Table of density and mean nearest-neighbour distance for crystals of space group R-3 that contain selenium

For 7 crystals of space group R-3 that contain selenium, density and mean nearest-neighbour distance were calculated with PET-OMat-S+D3(BJ) using UPET. The results are given below. Unlike the other quantities, the mean atomic mass requires no calculation of the crystal. It is fixed by the formula.

| crystal | density (g/cm³) | mean atomic mass (u) | mean nearest-neighbour distance (Å) |
|---|---|---|---|
| ScCu3Se3 | 6.34 | 67.5 | 2.44 |
| AgBiP2Se6 | 5.69 | 85.3 | 2.33 |
| SrSbSe3 | 4.72 | 89.3 | 2.63 |
| Se | 5.06 | 79.0 | 2.41 |
| CdPSe3 | 5.19 | 76.1 | 2.33 |
| MgPSe3 | 4.19 | 58.4 | 2.31 |
| Zr2HfSe6 | 6.33 | 92.8 | 2.67 |

Crystals with a larger mean nearest-neighbour distance mostly have a higher mean atomic mass as well. Compare ScCu3Se3 (mean nearest-neighbour distance 2.44 Å, mean atomic mass 67.5 u) with AgBiP2Se6 (mean nearest-neighbour distance 2.33 Å, mean atomic mass 85.3 u). Here the crystal with the larger mean nearest-neighbour distance has the lower mean atomic mass. Mean nearest-neighbour distance ranges from 2.31 Å for MgPSe3 to 2.67 Å for Zr2HfSe6.